Calculated densities of states near the Fermi level of crystals of space group P-3m1 that contain silicon

For this exercise I calculated the densities of states near the Fermi level of 8 crystals of space group P-3m1 that contain silicon with LDA, running Quantum ESPRESSO, and collected the results in the table below. For the structures themselves I relied on a prior relaxation with PBEsol. Only the mean atomic mass is not a calculated result here. The formula determines it.

```
crystal    mean atomic mass (u)  DOS within 0.2 eV of the Fermi level (states/eV per atom)
Cs2SiPbO4                  70.6                                                       0.52
CoPt2Si6                   68.6                                                       0.18
Cs2SiSnO4                  59.6                                                       0.36
Ba2SrSi6                   59.0                                                       0.31
Ba2CaSi6                   53.7                                                       0.30
CoNi2Si6                   38.3                                                       0.18
ZrSi2N3                    31.6                                                       0.26
CaAl2Si2                   30.0                                                       0.15
```

The highest density of states near the Fermi level in the table belongs to Cs2SiPbO4 (0.52 states/eV per atom), the lowest to CaAl2Si2 (0.15 states/eV per atom). A higher mean atomic mass tends to come with a higher density of states near the Fermi level here, although the pattern is not strict. Compare CoPt2Si6 with Ba2CaSi6: with mean atomic mass values of 68.6 u and 53.7 u, the mean atomic mass of CoPt2Si6 is higher. Its density of states near the Fermi level, however, is lower, at 0.18 states/eV per atom against 0.30 states/eV per atom.